## A table of density and density of states at the Fermi level for crystals that contain oxygen

Here we look at 18 crystals that contain oxygen. Their density and density of states at the Fermi level, given in the table, come from calculations with r2SCAN carried out in the unnamed plane-wave code. Only the mean atomic mass does not stem from the calculations, since the formula already determines it.

```
crystal                    density (g/cm³)  mean atomic mass (u)  DOS at the Fermi level (states/eV per atom)
CaRuO3 (cubic perovskite)              5.3                    38                                        0.217
Mg2HfNbO6 (P4/mmm)                     5.3                    42                                        0.239
Sr2TiRuO6 (I4/m)                       5.8                    42                                        0.210
SrNbO3 (cubic perovskite)              5.8                    46                                        0.247
BaCaNb2O6 (P4/mmm)                     5.7                    46                                        0.263
ZnCuSn2O6 (R3)                         6.8                    46                                        0.490
LaTiO3 (P3m1)                          5.9                    47                                        0.369
KLaRuO4 (I4mm)                         6.0                    49                                        0.564
La2AlRuO6 (P4/mmm)                     7.1                    50                                        0.156
Ti4In2NO (P-3m1)                       6.6                    56                                        0.620
Sr2NbPbO6 (P4/mmm)                     6.4                    57                                        0.083
BaRuO3 (cubic perovskite)              7.3                    57                                        0.241
BaSnSO2 (P4/mmm)                       6.0                    64                                        0.068
RuPbO3 (cubic perovskite)              9.5                    71                                        0.261
DyAgO2 (I4_1/amd)                      8.7                    76                                        1.242
Ag2O (CdI2 type)                       9.0                    77                                        0.622
CdPbO2 (P4/mmm)                        9.4                    88                                        0.064
Hf3O (R-3c)                           13.4                   138                                        0.234
```

Of all the crystals in the table, DyAgO2 has the highest density of states at the Fermi level, 1.242 states/eV per atom, and CdPbO2 the lowest, 0.064 states/eV per atom. If we compare the density of states at the Fermi level with the density, no clear pattern emerges from these crystals. The crystals BaCaNb2O6 and RuPbO3 have nearly the same density of states at the Fermi level, 0.263 states/eV per atom and 0.261 states/eV per atom, yet their density differs clearly: 5.7 g/cm³ against 9.5 g/cm³. For the 3 crystals that contain lead, the density of states at the Fermi level averages 0.136 states/eV per atom, whereas the remaining crystals have a mean of 0.385 states/eV per atom.